The mean nearest-neighbour distance, ionisation energy and minimum direct gap of 7 films that contain strontium are shown below. They were computed with Quantum ESPRESSO at the LDA level.

| crystal | crystal structure | film | mean nearest-neighbour distance (Å) | ionisation energy (eV) | minimum direct gap (eV) |
|---|---|---|---|---|---|
| Sr2CaF6(11-20) | P-3m1 | 5.9 Å | 2.32 | 6.6 | 5.5 |
| Sr2HfTiO6(100) | I4/m | 8.3 Å | 2.02 | 6.5 | 3.1 |
| Sr2MgWO6(100) | I4/m | 5.5 Å | 1.94 | 5.2 | 2.8 |
| SrTiO3(100) | I4/mcm | 10.9 Å | 1.97 | 6.6 | 2.6 |
| SrS(001) | rock salt | 14.8 Å | 2.92 | 4.8 | 2.2 |
| Sr3Ca2O5(010) | C2/m | 5.2 Å | 2.31 | 3.4 | 1.3 |
| BaSrCuO3(010) | Imm2 | 8.0 Å | 2.08 | 3.6 | 0.8 |

Crystals with a higher ionisation energy mostly have a larger minimum direct gap as well. SrTiO3(100) and Sr2HfTiO6(100) are an exception. SrTiO3(100) has the higher ionisation energy (6.6 eV against 6.5 eV). Yet its minimum direct gap is smaller, at 2.6 eV against 3.1 eV.